Maximum gap near the Fermi level and distance to the site's neighbours computed for lead-doped crystals

Values of maximum gap near the Fermi level and distance to the site's neighbours for 15 lead-doped crystals follow. They were calculated with PBE in VASP.

```
crystal,crystal structure,defect,max. gap near the Fermi level (eV),mean distance to neighbours (Å)
InN,zinc blende,"Pb-doped, cell of 32 atoms",0.277,2.247
AlSb,Cmc2_1,"Pb-doped, +1.2% biaxial strain in the (11-20) plane, cell of 32 atoms",0.352,2.991
AlGaIn2N4,Pm,"Pb-doped, cell of 32 atoms",0.623,2.256
ScZnInO4,R3m,"Pb-doped, cell of 28 atoms",0.647,2.215
Cu2O,Pn-3m,"Pb-doped, cell of 24 atoms",0.659,2.420
AlGaInN3,Cm,"Pb-doped, cell of 36 atoms",0.660,2.299
Cu3BiS3,P2_12_12_1,"Pb-doped, cell of 28 atoms",0.722,2.776
Al2GaInP4,P-42m,"Pb-doped, cell of 32 atoms",0.858,2.689
TlPt2S3,P-3m1,"Pb-doped, cell of 36 atoms",0.929,2.898
AlInCu2O4,C2/m,"Pb-doped, cell of 32 atoms",1.151,2.442
Ba2NaLiH6,Fm-3m,"Pb-doped, cell of 40 atoms",1.444,2.269
LaYAl2O6,Imm2,"Pb-doped, cell of 40 atoms",1.920,2.238
Al5GaN6,R3,"Pb-doped, cell of 48 atoms",1.975,2.265
Li2ZrO3,C2/c,"Pb-doped, cell of 36 atoms",2.779,2.571
Li2BrCl,P4/mmm,"Pb-doped, cell of 32 atoms",3.110,3.145
```

These entries show no clear dependence of the maximum gap near the Fermi level on the distance to the site's neighbours.